Distance to the site's neighbours and change in volume per atom for a set of point defects in crystals that contain zinc

For 12 point defects in crystals that contain zinc, the distance to the site's neighbours and change in volume per atom were calculated in UPET 0.3.1 at the PET-OMAD-S level and are listed below.

```
crystal,crystal structure,defect,mean distance to neighbours (Å),change in volume (%)
MgZnO2,Ama2,"Al-doped, cell of 32 atoms",1.804,-0.2
Li2ZnCdF6,R3,"Na-doped, cell of 40 atoms",2.155,2.9
ZnSnAs2,I-42d,"Ag-doped, cell of 32 atoms",2.512,0.7
SrCaZn4P4,C2/m,"In-doped, cell of 30 atoms",2.529,1.9
ZnCu2GeSe4,I-4,"Ag-doped, cell of 32 atoms",2.559,1.6
ZnCdTe2,P3m1,"Se-doped, cell of 36 atoms",2.594,-1.1
ZnCu,CsCl type,"In-doped, cell of 32 atoms",2.621,2.0
ZnCuTeS,R3m,14.3% Sb,2.642,3.7
ZnTe,zinc blende,6.25% Cl,2.664,-0.6
MgZnSe2,R-3m,"In-doped, cell of 28 atoms",2.746,2.1
HgZnTe2,P-4m2,25% Bi,2.762,0.7
Zn2Al5,C2/m,4% Ge,2.830,0.4
```

No clear relation between change in volume per atom and distance to the site's neighbours shows up in this table. Change in volume per atom ranges from −1.1 % for Se-doped ZnCdTe2 up to 3.7 % for ZnCuTeS with 14.3% Sb. Averaged over the 3 crystals that contain copper, the change in volume per atom is 2.4 %, against 0.8 % for the rest.